What follows are the calculated maximum gap near the Fermi level, maximum atomic spin moment and change in volume per atom of 8 point defects in crystals that contain silicon. The method was PBEsol, and the program was VASP.

```
crystal,crystal structure,defect,max. gap near the Fermi level (eV),max. spin moment of an atom (μB),change in volume (%)
MgZnSiO4,Cm,"B-doped, cell of 28 atoms",2.559,0.27,-1.594
MgSiO3,R-3,"Li-doped, cell of 40 atoms",6.067,0.08,-0.065
Si3N4,Fd-3m,4.17% Fe,1.414,1.74,0.314
Sr2SiCN4,C2/m,"B-doped, cell of 32 atoms",1.145,0.27,0.461
TiSi3O8,Immm,"N-doped, cell of 36 atoms",0.742,0.52,0.687
Ti3SiO8,P-4m2,"As-doped, cell of 24 atoms",1.267,0.35,4.033
SiO2,P3_121,16.7% Sb,2.716,0.22,5.930
SiCO4,P2_1,"Ga-doped, cell of 24 atoms",5.198,0.22,16.069
```

The change in volume per atom spans a range from −1.594 % for B-doped MgZnSiO4 to 16.069 % for Ga-doped SiCO4. Knowing the maximum atomic spin moment of a crystal here says little about its change in volume per atom.